Using SevenNet and SevenNet-0, we obtained the volume per atom, shear modulus and bulk modulus of 15 crystals of space group C2/m, listed in the table that follows. The mean atomic mass needs no calculation beyond the formula of each crystal.

```
crystal       mean atomic mass (u)  volume per atom (Å³)  shear modulus (GPa)  bulk modulus (GPa)
LuScSi2O7                     35.3                12.251                64.79              149.61
Na2MgGeO4                     25.9                10.681                67.86              107.89
Ti2V2WMo                      79.6                16.142                30.02              166.85
Nb2W3                        147.5                16.940                32.02              237.64
Ti6AlN7                       29.4                 9.530               145.20              294.28
Zn2CdGeSn2O8                  48.7                13.391                39.24              117.93
Zr3Ti2NbN6                    45.5                11.326               101.45              275.39
HfTa2V4N7                     60.2                10.018                68.25              272.85
Al3CoIr2                      87.4                13.147                30.03              198.26
Mn2TeS                        67.4                20.517                19.31               46.13
Sr2SiN2Cl2                    43.2                23.058                16.27               40.23
Sc2Sn2O7                      39.9                14.925                36.69              110.52
MgTi2Se2S2                    48.9                19.250                31.23               61.42
AlGa2Cu3O6                    37.8                10.972                53.62              157.35
Pb6Se5O                      137.8                28.655                13.50               26.47
```

Crystals with a higher bulk modulus tend to have a smaller volume per atom, though not necessarily without exceptions. The trend does not hold for Nb2W3 and Na2MgGeO4. Although the bulk modulus of Nb2W3 is higher (237.64 GPa versus 107.89 GPa), its volume per atom (16.940 Å³) is larger than that of Na2MgGeO4 (10.681 Å³).